The table below lists density and minimum optical phonon frequency for 7 crystals of space group R-3m, all calculated with PBE in GPAW.

```
crystal  density (g/cm³)  min. optical phonon at Γ (cm⁻¹)
Ge2B13               3.4                           -221.6
GeSnSe2              5.8                            -65.5
TlSbTe2              7.0                             37.8
TlBiTe2              7.7                             39.6
Sb3As                6.2                             45.4
RbLaS2               3.9                             64.5
YInP2                5.0                             82.8
```

In this table, density and minimum optical phonon frequency don't appear to be related in any clear way. For Ge2B13 the density is 3.4 g/cm³, the lowest in the set, whereas TlBiTe2 reaches 7.7 g/cm³, the highest. A negative entry in the phonon table is how an imaginary frequency is usually listed, and an imaginary mode means the structure is not stable in this form.